# Films that contain zirconium: mean nearest-neighbour distance and density of states near the Fermi level

The 10 films that contain zirconium in the table below are compared by their mean nearest-neighbour distance and density of states near the Fermi level, which were computed with VASP 6.6.1 at the PBEsol level.

```
crystal            crystal structure                     film  mean nearest-neighbour distance (Å)  DOS within 0.2 eV of the Fermi level (states/eV per atom)
Zr4CuAg(100)                    C2/m                   11.4 Å                                2.825                                                       1.44
Zr2CuPt(110)                  P4/mmm                    9.4 Å                                2.705                                                       1.00
ZrWSi(010)                      Ima2                   12.5 Å                                2.566                                                       0.79
Zr3Hf3SiC2N3(010)                 Cm                   15.0 Å                                2.207                                                       0.32
ZrTaN2(10-10)                  P-3m1                    7.8 Å                                2.149                                                       0.51
ZrTaSi4(110)                       –   7 Å, Ta at the surface                                2.501                                                       0.57
Zr3Nb(10-10)                       –  11 Å, Nb at the surface                                2.901                                                       1.62
ZrTi4N5(001)                    I4/m                    8.6 Å                                2.034                                                       0.47
ZrAlNi(10-10)                  P-62m                   17.8 Å                                2.538                                                       0.64
ZrHfCN(110)                   P4/mmm                    9.2 Å                                2.207                                                       0.19
```

In most cases, the crystals with a higher density of states near the Fermi level are also the ones whose mean nearest-neighbour distance is larger, so the two properties tend to rise together. Not all crystals fit this pattern, as the case of ZrTi4N5(001) and ZrHfCN(110) shows: the density of states near the Fermi level of ZrTi4N5(001) is higher (0.47 states/eV per atom against 0.19 states/eV per atom), while its mean nearest-neighbour distance is smaller (2.034 Å against 2.207 Å). If the table is split into the 4 crystals that contain nitrogen and the others, the mean density of states near the Fermi level is 0.37 states/eV per atom for the first group and 1.01 states/eV per atom for the second. The density of states near the Fermi level ranges from 0.19 states/eV per atom for ZrHfCN(110), which has the lowest density of states near the Fermi level, up to 1.62 states/eV per atom for Zr3Nb(10-10), which has the highest density of states near the Fermi level.